Here you will find 17 point defects in crystals that contain aluminium, each with its distance to the site's neighbours and change in volume per atom as calculated in MACE at the MACE-MPA-0 level.

```
crystal       crystal structure                      defect  mean distance to neighbours (Å)  change in volume (%)
Al2Ga2In3As7                R3m                    14.3% Te                             2.94                  6.32
Al3Cu2                     R-3m                      25% Au                             2.83                  5.27
Sc3Al2N5                   R-3m                      25% Mg                             2.26                  2.88
AlN                 zinc blende  Sb-doped, cell of 54 atoms                             2.07                  2.75
Al3CoCuIr                  P4mm  Cd-doped, cell of 24 atoms                             2.71                  2.36
Mn2Al                    I4/mmm  Re-doped, cell of 27 atoms                             2.50                  1.73
AlNiCu                     P3m1  Zn-doped, cell of 27 atoms                             2.63                  1.08
ThAl2Au2                 P4/nmm                      25% La                             3.41                  0.93
Al2GaIn2As5                 R3m  Pb-doped, cell of 30 atoms                             2.73                  0.89
Al5InP6                    C222  Si-doped, cell of 24 atoms                             2.44                  0.89
GaAlAs2                      Cm  Ge-doped, cell of 24 atoms                             2.47                  0.79
Sc2Al3InN6                 P31m   O-doped, cell of 36 atoms                             2.12                  0.57
AlAg                         Pm  Ga-doped, cell of 32 atoms                             2.89                  0.29
Al2CdS4                  spinel  In-doped, cell of 28 atoms                             2.49                  0.07
Ti4AlN3                P6_3/mmc                    16.7% Ge                             2.89                 -0.26
Al3GaO6                      R3                    16.7% Si                             1.84                 -0.56
AlGa4As5                    I-4   S-doped, cell of 30 atoms                             2.50                 -0.96
```

In this table, the distance to the site's neighbours and the change in volume per atom show no clear relation. Averaged over the 3 crystals that contain copper, the change in volume per atom is 2.90 %. For the rest it is 1.17 %.